The table lists ionisation energy and electron affinity for 7 sheets that contain sulfur. All values were calculated with rSCAN in GPAW 26.7.0. Before these calculations, each structure was relaxed with PBE.

```
crystal     ionisation energy (eV)  electron affinity (eV)
WMoS4                          6.0                     6.0
NbVS4                          6.2                     6.0
TiSnS4                         6.8                     6.5
HfTeS                          4.8                     4.7
HfSnS4                         7.0                     6.4
Hf4Te4SeS3                     4.8                     4.8
Hf4Te4Se3S                     4.9                     4.8
```

Of the crystals listed, 3 contain tellurium. On average, their ionisation energy is 4.8 eV. For the others it is 6.5 eV. The trend is positive. A higher ionisation energy usually comes with a larger electron affinity. Not every pair fits. For HfSnS4, the ionisation energy is 7.0 eV, higher than the 6.8 eV of TiSnS4. Its electron affinity of 6.4 eV is smaller than the 6.5 eV of TiSnS4.